### Calculated electron affinity and ionisation energy of films with (100) faces

The table below lists the electron affinity and ionisation energy of 7 films with (100) faces, calculated with PBEsol in GPAW 26.7.0. The crystal structures had been relaxed with r2SCAN before these calculations.

```
crystal       crystal structure    film  electron affinity (eV)  ionisation energy (eV)
SiGeO4(100)                P2_1   4.3 Å                    3.69                   8.089
ZrHfS4(100)               I-4m2  10.1 Å                    5.21                   6.106
Cd3SeS2(100)               Imm2   8.4 Å                    4.39                   5.963
PbHBrO(100)                Pnma   3.6 Å                    3.02                   5.662
TaAs(100)                I4_1md   3.5 Å                    4.85                   4.980
RbAuI3(100)                C2/m  17.6 Å                    4.22                   4.812
HfSiSe(100)              P4/nmm   7.2 Å                    4.66                   4.732
```

Ionisation energy ranges from 4.732 eV for HfSiSe(100) up to 8.089 eV for SiGeO4(100). No clear relation between ionisation energy and electron affinity shows up in this table.